**Crystals of space group P1: band gaps**

Calculations with PBE, performed in GPAW 26.7.0, yield the band gaps of the 10 crystals of space group P1 listed below. The geometries on which these values rest were obtained by relaxation with PBEsol. No calculation enters the mean atomic mass, which is given by the formula of each crystal.

| crystal | band gap (eV) | mean atomic mass (u) |
|---|---|---|
| Li4H4SeSO10 | 4.4 | 15 |
| MgZnSi2S6 | 2.7 | 34 |
| Nb4As3PO16 | 2.4 | 37 |
| Y2AlGa3N6 | 2.5 | 42 |
| Al5InAs3P3 | 1.5 | 47 |
| AlGaIn2S6 | 1.5 | 52 |
| Al6GaInAs8 | 1.3 | 59 |
| AlGaIn2Se6 | 0.8 | 80 |
| Zr3HfSe8 | 0.3 | 90 |
| AlGaIn2Te6 | 0.6 | 109 |

The band gap ranges from 0.3 eV for Zr3HfSe8 to 4.4 eV for Li4H4SeSO10. A higher mean atomic mass goes, as a rule, with a smaller band gap. A counterexample is provided by Y2AlGa3N6 and Nb4As3PO16. The mean atomic mass is 42 u for Y2AlGa3N6 and 37 u for Nb4As3PO16, so that of Y2AlGa3N6 is higher. The band gap is 2.5 eV for Y2AlGa3N6 and 2.4 eV for Nb4As3PO16, so that of Y2AlGa3N6 is larger. Along AlGaIn2S6 1.5 eV, AlGaIn2Se6 0.8 eV, AlGaIn2Te6 0.6 eV, where only one element changes by descending one group of the periodic table, the band gap decreases at every step. A mean band gap of 2.9 eV is found for the 3 crystals that contain sulfur, and one of 1.3 eV for the rest.